**Computed mean nearest-neighbour distance and band gap for crystals of space group Pc that contain silicon**

The table below gives the mean nearest-neighbour distance and band gap of 9 crystals of space group Pc that contain silicon, all calculated with PBEsol in VASP. The calculations don't establish that all of these crystals can be made. Some are purely hypothetical.

| crystal | mean nearest-neighbour distance (Å) | band gap (eV) |
|---|---|---|
| BeAg2SiO4 | 1.81 | 0.9 |
| Ti2SiGe3 | 2.57 | 0.0 |
| Li2BeSiO4 | 1.72 | 6.0 |
| Na2BeSiO4 | 1.81 | 4.5 |
| Ag2HgSiO4 | 1.88 | 0.0 |
| ZrHf3Si4 | 2.57 | 0.0 |
| ZnAg2SiS4 | 2.25 | 1.7 |
| BaHg2Si2S7 | 2.28 | 1.9 |
| ZnSiSbAs | 2.44 | 0.5 |

Broadly, the larger the band gap, the smaller the mean nearest-neighbour distance, though the rule is not strict. BaHg2Si2S7 has a larger band gap than BeAg2SiO4 (1.9 eV against 0.9 eV), but its mean nearest-neighbour distance, 2.28 Å, is larger than that of BeAg2SiO4, 1.81 Å.